## Table of band gap, energy above the bulk, layer spacing and mean nearest-neighbour distance for sheets that contain selenium

The table lists the band gap, energy above the bulk, layer spacing and mean nearest-neighbour distance of 10 sheets that contain selenium, calculated with r2SCAN+D4 in the unnamed plane-wave code.

\begin{tabular}{lrrrrr}
\hline
crystal & form & band gap (eV) & energy above the bulk (J/m²) & layer spacing (Å) & mean nearest-neighbour distance (Å) \\
\hline
GaSe & 3 layers & 1.855 & 0.24 & 8.074 & 2.44 \\
InSe & 2 layers & 1.846 & 0.34 & 4.869 & 2.66 \\
Ga3InSe4 & 2 layers & 1.792 & 0.23 & 8.170 & 2.47 \\
AlIn3Se4 & 4 layers & 1.698 & 0.31 & 4.886 & 2.54 \\
In2SeS & 2 layers & 1.658 & 0.21 & 8.176 & 2.58 \\
GaInSe2 & 2 layers & 1.488 & 0.22 & 8.348 & 2.56 \\
In6Te2Se3S & 2 layers & 1.438 & 0.20 & 8.710 & 2.64 \\
MgSbSe3 & 3 layers & 1.371 & 0.25 & 6.919 & 2.55 \\
Bi4SeS5 & 2 layers & 1.000 & 0.24 & 9.533 & 2.78 \\
In2TeSe & 3 layers & 0.892 & 0.21 & 8.714 & 2.74 \\
\hline
\end{tabular}

Among the listed crystals, the energy above the bulk of InSe is highest and that of In6Te2Se3S is lowest, with 0.34 J/m² and 0.20 J/m² respectively. Crystals with a higher energy above the bulk tend to have a smaller layer spacing. An exception to this tendency is Bi4SeS5: its energy above the bulk is higher than that of In2SeS (0.24 J/m² against 0.21 J/m²), yet its layer spacing is larger (9.533 Å against 8.176 Å).